## Comparison of crystals that contain antimony by estimated Vickers hardness and volume per atom

The table lists estimated Vickers hardness and volume per atom for 9 crystals that contain antimony, calculated with PBE in the unnamed plane-wave code.

| crystal | structure | estimated Vickers hardness (GPa) | volume per atom (Å³) |
|---|---|---|---|
| Ga3In2Sb5 | C2 | 4 | 32.5 |
| Al2GaInSb4 | P-4m2 | 4 | 31.6 |
| AlIn5SbAs3P2 | P1 | 4 | 28.4 |
| GaSb | zinc blende | 4 | 30.0 |
| AlGa4Sb5 | I-4m2 | 4 | 30.0 |
| Ga7Sb3As4 | R3 | 5 | 26.3 |
| Al2SbAs | R3m | 5 | 26.7 |
| Ga7Sb3As3P | P1 | 5 | 25.7 |
| B4SbAs2P | Pmm2 | 18 | 14.3 |

A larger volume per atom mostly comes with a lower estimated Vickers hardness. The mean volume per atom is 24.3 Å³ for the 5 crystals that contain arsenic and 31.0 Å³ for all others. The volume per atom ranges from 14.3 Å³ for B4SbAs2P to 32.5 Å³ for Ga3In2Sb5.